## Crystals of two elements, with densities of states near the Fermi level

Listed: densities of states near the Fermi level of 9 crystals of two elements, computed with LDA in ABINIT. Relaxation of the structures was done earlier, with PBEsol, a different method. The mean atomic mass is given by the chemical formula alone and was not calculated.

| crystal | structure | DOS within 0.2 eV of the Fermi level (states/eV per atom) | mean atomic mass (u) |
|---|---|---|---|
| GaPd | P2_13 | 0.27 | 88.1 |
| MnBi | NiAs type | 0.54 | 132.0 |
| YIn3 | Cu3Au type | 0.44 | 108.3 |
| GeSn | Imm2 | 0.12 | 95.7 |
| MoN | NiAs type | 0.80 | 55.0 |
| AlRu | P2_13 | 0.76 | 64.0 |
| Al3Pt2 | P-3m1 | 0.17 | 94.2 |
| SnC | rock salt | 0.43 | 65.4 |
| TlBi | R-3m | 0.60 | 206.7 |

The mean atomic mass and the density of states near the Fermi level appear unrelated here. The density of states near the Fermi level ranges from 0.12 states/eV per atom for GeSn to 0.80 states/eV per atom for MoN.